**Table of band gap, mean nearest-neighbour distance and effective electron mass for crystals that contain bromine**

The table below gives calculated band gap, mean nearest-neighbour distance and effective electron mass for 10 crystals that contain bromine, obtained with rev-vdW-DF2 as implemented in VASP.

| crystal | structure | band gap (eV) | mean nearest-neighbour distance (Å) | electron mass (mₑ) |
|---|---|---|---|---|
| Ge2BrN | Pmn2_1 | 0.869 | 2.1774 | 0.301 |
| Be2BrCl3 | Cm | 5.872 | 2.0609 | 0.412 |
| BiBrO | P4/nmm | 2.120 | 2.6247 | 0.396 |
| CrFeBr3Cl3 | R3 | 0.387 | 2.4015 | 3.048 |
| SiBr4 | P2_1/c | 3.767 | 2.2145 | 0.612 |
| IrTe6Br3 | R-3c | 0.939 | 2.7662 | 0.303 |
| SnPbI2Br2 | R3m | 2.037 | 3.1029 | 0.365 |
| MoBr6 | Im-3m | 0.626 | 2.4692 | 1.404 |
| ZrMnBr2O2 | Pmm2 | 1.448 | 2.2702 | 1.929 |
| TeBr4 | I4_1/amd | 2.210 | 2.6524 | 0.799 |

The band gap of a crystal here gives little indication of its effective electron mass. Be2BrCl3 has the largest band gap of all entries, at 5.872 eV. At the other end is CrFeBr3Cl3, with 0.387 eV.